# The mean nearest-neighbour distance, ionisation energy, electron affinity and surface energy of films that contain magnesium from calculation

Calculations with PBEsol in VASP gave the mean nearest-neighbour distance, ionisation energy, electron affinity and surface energy for 9 films that contain magnesium, which are tabulated below.

| crystal | crystal structure | film | mean nearest-neighbour distance (Å) | ionisation energy (eV) | electron affinity (eV) | surface energy (J/m²) |
|---|---|---|---|---|---|---|
| MgTa2O6(001) | P4_2/mnm | 9.2 Å | 1.89 | 7.6 | 5.011 | 2.138 |
| MgSiO3(11-20) | R3c | 4.8 Å | 1.78 | 6.3 | 2.963 | 1.253 |
| MgZn2CdO4(010) | Cm | 5.0 Å | 1.93 | 5.7 | 4.211 | 1.043 |
| MgGeO3(100) | C2/m | 21.3 Å | 1.87 | 6.6 | 4.474 | 0.917 |
| MgPbSe2(11-20) | R-3m | 6.1 Å | 2.72 | 4.4 | 4.219 | 0.654 |
| MgZn3S4(100) | Pmn2_1 | 5.7 Å | 2.28 | 6.2 | 3.283 | 0.526 |
| MgPb3S4(10-10) | R-3m | 5.8 Å | 2.59 | 4.7 | 4.619 | 0.519 |
| MgSe(11-20) | wurtzite | 8.4 Å | 2.52 | 6.4 | 3.521 | 0.466 |
| Mg2HgTe2Se(100) | Imm2 | 6.7 Å | 2.67 | 5.4 | 3.836 | 0.322 |

Crystals with a higher ionisation energy mostly showed a smaller mean nearest-neighbour distance. The tendency did not hold for MgTa2O6(001) compared with MgSiO3(11-20): with a higher ionisation energy (7.6 eV against 6.3 eV), MgTa2O6(001) had a larger mean nearest-neighbour distance, 1.89 Å against 1.78 Å.